## Computed maximum shift of a host atom, defect formation energy and outward shift of the neighbours for a set of point defects in crystals that contain gallium

UPET calculations at the PET-MAD-S 1.6 level supplied the maximum shift of a host atom, defect formation energy and outward shift of the neighbours of the 11 point defects in crystals that contain gallium collected here.

```
crystal    crystal structure                                     defect  max. shift of a host atom (Å)  defect formation energy (eV)  mean outward shift of neighbours (Å)
Ga2PN                    R3m          P-on-N antisite, cell of 28 atoms                           0.30                         −0.52                                  0.26
AlGaIn2N4                I-4        In-on-Ga antisite, cell of 32 atoms                           0.16                          1.37                                  0.16
GaAs                    Pa-3               Ga vacancy, cell of 31 atoms                           0.47                          2.34                                  0.03
Li3Ga2                  R-3m        Li-on-Ga antisite, cell of 35 atoms                           0.07                          1.47                                  0.02
Ti2AlGa                 Pmmm        Al-on-Ti antisite, cell of 32 atoms                           0.07                          0.44                                 −0.02
GaRu3               P6_3/mmc        Ru-on-Ga antisite, cell of 24 atoms                           0.04                         −0.73                                 −0.02
Ga4AsPN2                P3m1  N vacancy (site 2 of 2), cell of 31 atoms                           0.48                          2.23                                 −0.05
GaInAu          half-Heusler               In vacancy, cell of 23 atoms                           0.13                          1.06                                 −0.07
Ga3Sb2As                P3m1        Ga-on-As antisite, cell of 24 atoms                           0.10                          1.43                                 −0.08
Ga2AsP                   R3m  P vacancy (site 1 of 2), cell of 31 atoms                           0.41                          3.70                                 −0.12
Ga2SbAs                  R3m        As-on-Sb antisite, cell of 28 atoms                           0.13                         −0.47                                 −0.13
```

The As-on-Sb antisite in Ga2SbAs has the smallest outward shift of the neighbours in the set, −0.13 Å, while that of the P-on-N antisite in Ga2PN is the largest, at 0.26 Å. In this table, defect formation energy and outward shift of the neighbours show no clear relation.

The defects are neutral, and their energies refer to atoms exchanged with the pure elements.